**Calculated mean nearest-neighbour distance, density of states near the Fermi level, minimum optical phonon frequency and maximum zone-centre phonon frequency without LO shift for crystals that contain nitrogen**

We calculated the mean nearest-neighbour distance, density of states near the Fermi level, minimum optical phonon frequency and maximum zone-centre phonon frequency without LO shift of 7 crystals that contain nitrogen with PBEsol in VASP 6.6.1, and the table collects the results.

| crystal | structure | mean nearest-neighbour distance (Å) | DOS within 0.2 eV of the Fermi level (states/eV per atom) | min. optical phonon at Γ (cm⁻¹) | max. phonon at Γ, no LO shift (cm⁻¹) |
|---|---|---|---|---|---|
| AgSnN | P6_3mc | 2.3289 | 0.05 | -42 | 457 |
| Al2GaPN2 | P3m1 | 1.9909 | 0.10 | 108 | 701 |
| AlInAsN | Pmm2 | 2.1385 | 0.23 | 110 | 609 |
| InB3N4 | P3m1 | 1.6050 | 0.16 | 112 | 1184 |
| Zr3CN | R-3 | 2.2685 | 0.72 | 137 | 574 |
| HfNbCN | P-6m2 | 2.1476 | 0.38 | 185 | 655 |
| VWN2 | P-3m1 | 2.0912 | 0.48 | 209 | 636 |

Comparing any two crystals, the one with the higher minimum optical phonon frequency usually has the higher density of states near the Fermi level too. InB3N4 and AlInAsN go against this tendency: InB3N4 has the higher minimum optical phonon frequency (112 cm⁻¹ against 110 cm⁻¹), yet its density of states near the Fermi level, 0.16 states/eV per atom, is lower than that of AlInAsN, 0.23 states/eV per atom. Among these crystals, AgSnN has the lowest density of states near the Fermi level, 0.05 states/eV per atom, while that of Zr3CN is highest, 0.72 states/eV per atom. The phonon table lists imaginary frequencies as negative values. Where such values appear, the structure cannot be stable in the form used for the calculation. These results say nothing about whether each crystal can be made. Several exist only as calculated structures.